# Calculated bulk modulus and volume per atom of crystals of two elements

For 12 crystals of two elements we tabulate the bulk modulus and volume per atom. These are computed results, obtained with RPBE using the unnamed code.

| crystal | bulk modulus (GPa) | volume per atom (Å³) |
|---|---|---|
| InAs (zinc blende) | 43.5 | 30.60 |
| ZrO2 (Pca2_1) | 143.4 | 11.90 |
| BAs (zinc blende) | 124.7 | 14.18 |
| SiGe (zinc blende) | 69.5 | 22.44 |
| LaAs (NiAs type) | 57.0 | 31.49 |
| ZrO2 (I4_1/amd) | 163.6 | 14.85 |
| LaAs (zinc blende) | 39.0 | 40.58 |
| ZrO2 (P4_2/mnm) | 183.2 | 13.33 |
| GaAs (zinc blende) | 54.4 | 24.44 |
| LaAs (P6_3/mmc) | 46.8 | 37.16 |
| LaAs (rock salt) | 60.9 | 30.49 |
| AlAs (zinc blende) | 63.5 | 24.03 |

As a general trend, a crystal with a larger volume per atom tends to have a lower bulk modulus. The trend does not hold for LaAs (NiAs type) and InAs. Although the volume per atom of LaAs (NiAs type) is larger (31.49 Å³ against 30.60 Å³), its bulk modulus of 57.0 GPa is higher than the 43.5 GPa of InAs. Averaged over the 4 crystals that contain lanthanum, the volume per atom is 34.93 Å³. For the remaining crystals it is 19.47 Å³.

With RPBE, volumes tend to come out slightly too large, which makes densities slightly too low.